**Results for films with (100) faces: maximum atomic spin moment and surface energy**

All values in the table come from PBEsol calculations in CP2K, and they cover the maximum atomic spin moment and surface energy of 11 films with (100) faces.

| crystal | crystal structure | film | max. spin moment of an atom (μB) | surface energy (J/m²) |
|---|---|---|---|---|
| CsMnP(100) | P4/nmm | 7.6 Å | 3.11 | 0.6 |
| VO2(100) | rutile | 4.6 Å | 1.16 | 0.9 |
| BaCo2Ge2(100) | I4/mmm | 4.0 Å | 0.59 | 1.3 |
| Fe3Ni2Pt(100) | C2/m | 7.7 Å | 3.20 | 2.7 |
| ZrTiCoSi2(100) | I-4m2 | 7.6 Å | 0.78 | 2.0 |
| MgMnGe(100) | P4/nmm | 9.6 Å | 3.30 | 1.4 |
| MnAlGe(100) | P4/nmm | 3.8 Å | 3.35 | 1.5 |
| CoRuSiGe(100) | P2_1 | 9.2 Å | 0.00 | 2.2 |
| CsCuBrCl2(100) | Cmcm | 7.2 Å | 0.53 | 0.2 |
| Mn2PtRuP2(100) | Pmn2_1 | 7.3 Å | 3.52 | 1.7 |
| NbVN2(100) | Imm2 | 8.5 Å | 1.55 | 3.2 |

Mn2PtRuP2(100) has the largest maximum atomic spin moment in the table, at 3.52 μB, and CoRuSiGe(100) the smallest, at 0.00 μB. The maximum atomic spin moment and the surface energy don't seem to be related in any clear way here. The 4 crystals that contain manganese have a mean maximum atomic spin moment of 3.32 μB, and the others one of 1.12 μB.